Calculations with PBEsol in ABINIT were performed for 6 carbon-doped crystals, and the resulting gap between filled and empty levels and maximum atomic spin moment are collected in the table below.

| crystal | crystal structure | defect | gap between filled and empty levels (eV) | max. spin moment of an atom (μB) |
|---|---|---|---|---|
| Si3N4 | I-43d | C-doped, cell of 28 atoms | 0.75 | 0.49 |
| Si5GeN8 | Pm | C-doped, cell of 28 atoms | 0.25 | 0.52 |
| Li4PH | I4_1/a | C-doped, cell of 24 atoms | 0.09 | 0.32 |
| Si3Ge3N8 | P-6 | C-doped, cell of 28 atoms | 0.18 | 0.53 |
| Al3InN4 | P-43m | C-doped, cell of 32 atoms | 0.37 | 0.25 |
| Ge3Sn3N8 | R3 | C-doped, cell of 28 atoms | 0.42 | 0.52 |

No clear relation between the gap between filled and empty levels and the maximum atomic spin moment is seen in this table. C-doped Si3N4 is found to have the largest gap between filled and empty levels in the table (0.75 eV), while C-doped Li4PH has the smallest (0.09 eV).